## Band gaps computed for crystals of space group P6_3/m

GPAW was used to calculate band gaps at the r2SCAN level for 7 crystals of space group P6_3/m, and the table reports the values obtained. The crystal structures were relaxed beforehand with PBEsol. The mean atomic mass follows from the chemical formula and is therefore not an output of the calculations.

\begin{tabular}{lrr}
\hline
crystal & mean atomic mass (u) & band gap (eV) \\
\hline
Si3N4 & 20.0 & 5.020 \\
YH3O3 & 20.0 & 4.593 \\
YCl3 & 48.8 & 4.554 \\
InH3O3 & 23.7 & 3.203 \\
Ge3N4 & 39.1 & 2.675 \\
Sn3N4 & 58.9 & 0.573 \\
TlMo3Te3 & 125.0 & 0.000 \\
\hline
\end{tabular}

Crystals with a higher mean atomic mass mostly have a smaller band gap. YCl3 and InH3O3 deviate from this tendency. YCl3 has the higher mean atomic mass of the two (48.8 u against 23.7 u), yet its band gap is larger than that of InH3O3 (4.554 eV against 3.203 eV). In the series Si3N4 5.020 eV, Ge3N4 2.675 eV, Sn3N4 0.573 eV, one element is replaced by the next one down its group at each step, and the band gap falls at every step.